The following table summarises the maximum gap near the Fermi level, change in volume per atom and substitution energy of 6 cadmium-doped crystals, each calculated with PBE+D3(BJ) as implemented in the unnamed code.

| crystal | crystal structure | defect | max. gap near the Fermi level (eV) | change in volume (%) | substitution energy (eV) |
|---|---|---|---|---|---|
| GaInSe2 | Pm | Cd-doped, cell of 32 atoms | 0.3 | 0.35 | 0.809 |
| GaIn2Se3 | P1 | Cd-doped, cell of 36 atoms | 0.3 | 0.31 | 0.849 |
| Ga3InSe3S | P3m1 | Cd-doped, cell of 32 atoms | 0.5 | −1.42 | 0.879 |
| GaInS2 | R3m | Cd-doped, cell of 28 atoms | 0.7 | −0.99 | 1.002 |
| Ga3InS4 | P3m1 | Cd-doped, cell of 32 atoms | 1.0 | −1.21 | 1.139 |
| Al8Se5S3 | Pm | Cd-doped, cell of 32 atoms | 0.9 | −0.15 | 1.561 |

Looking down the table, one sees that the substitution energy mostly follows the maximum gap near the Fermi level: crystals with a larger maximum gap near the Fermi level usually have a higher substitution energy. The trend does not hold for Cd-doped Ga3InS4 and Cd-doped Al8Se5S3. Although Cd-doped Ga3InS4 has the larger maximum gap near the Fermi level of the two (1.0 eV against 0.9 eV), its substitution energy is lower than that of Cd-doped Al8Se5S3 (1.139 eV against 1.561 eV). The substitution energy is highest for Cd-doped Al8Se5S3 (1.561 eV) and lowest for Cd-doped GaInSe2 (0.809 eV). The defects are neutral, and their energies refer to atoms exchanged with the pure elements.